**Calculated mean nearest-neighbour distance and density of states near the Fermi level for crystals of space group P-3m1 that contain carbon**

The table below lists the mean nearest-neighbour distance and density of states near the Fermi level of 15 crystals of space group P-3m1 that contain carbon, calculated with rev-vdW-DF2 in VASP. The mean atomic mass follows from the formula alone and is not computed.

| crystal | mean nearest-neighbour distance (Å) | DOS within 0.2 eV of the Fermi level (states/eV per atom) | mean atomic mass (u) |
|---|---|---|---|
| InAgB2C2 | 2.01 | 0.18 | 44.72 |
| GePbC | 2.10 | 0.19 | 97.28 |
| MgTl2C2 | 2.39 | 0.41 | 91.42 |
| GaCI | 2.19 | 0.31 | 69.54 |
| GaCCl | 2.01 | 0.12 | 39.06 |
| NaAgB2C2 | 1.97 | 0.13 | 29.42 |
| Tl2PbC2 | 2.53 | 0.70 | 128.00 |
| Tl2HgC2 | 2.48 | 0.55 | 126.67 |
| CuAgB2C2 | 1.91 | 0.17 | 36.18 |
| GeSnC | 2.09 | 0.15 | 67.78 |
| SiPbC2 | 2.00 | 0.45 | 64.83 |
| AgAuB2C2 | 1.97 | 0.23 | 58.41 |
| NbSiC2 | 2.02 | 0.19 | 36.25 |
| SiGeC | 1.93 | 0.19 | 37.58 |
| GaCBr | 2.08 | 0.14 | 53.88 |

A higher mean atomic mass mostly goes with a larger mean nearest-neighbour distance in this table. An exception: AgAuB2C2 has a higher mean atomic mass than NbSiC2 (58.41 u and 36.25 u), but the mean nearest-neighbour distance of AgAuB2C2, 1.97 Å, is smaller than that of NbSiC2, 2.02 Å.